Here you'll find 19 crystals of three elements. For each, the volume per atom and density of states near the Fermi level were calculated with PBEsol in Quantum ESPRESSO 7.5.

| crystal | structure | volume per atom (Å³) | DOS within 0.2 eV of the Fermi level (states/eV per atom) |
|---|---|---|---|
| Rh2IrSn | I4/mmm | 15.0 | 1.18 |
| Co2NiCu | I4/mmm | 10.6 | 1.17 |
| V4P2O | P-6m2 | 12.6 | 1.16 |
| Co3Ni3Pt2 | P4mm | 11.7 | 1.11 |
| GaFe3N | Pm-3m | 9.9 | 1.08 |
| CoNiB | Fmmm | 8.4 | 0.81 |
| BaZn2Ni | R3m | 21.7 | 0.65 |
| Cr2SeO | R-3m | 13.5 | 0.65 |
| NbVO4 | Cmmm | 10.7 | 0.57 |
| BaAlSi | P-6m2 | 26.9 | 0.57 |
| YPd2Pb | Heusler | 19.5 | 0.51 |
| LaMg3Si2 | P6/mmm | 21.4 | 0.49 |
| AlCuRh | P3m1 | 13.2 | 0.46 |
| Zr2GaSb | Amm2 | 20.4 | 0.34 |
| Ge6SnPb | P3m1 | 26.1 | 0.29 |
| CaCuP | P6_3/mmc | 17.8 | 0.17 |
| Hg2PCl | R3m | 27.8 | 0.16 |
| In3As2N | P3m1 | 23.6 | 0.13 |
| Hg2AsI | R3m | 33.4 | 0.09 |

The density of states near the Fermi level ranges from 0.09 states/eV per atom for Hg2AsI up to 1.18 states/eV per atom for Rh2IrSn. Crystals with a larger volume per atom tend to have a lower density of states near the Fermi level. Not every pair fits. The volume per atom of BaAlSi is larger than that of CaCuP (26.9 Å³ against 17.8 Å³), and still the density of states near the Fermi level of BaAlSi is higher (0.57 states/eV per atom against 0.17 states/eV per atom).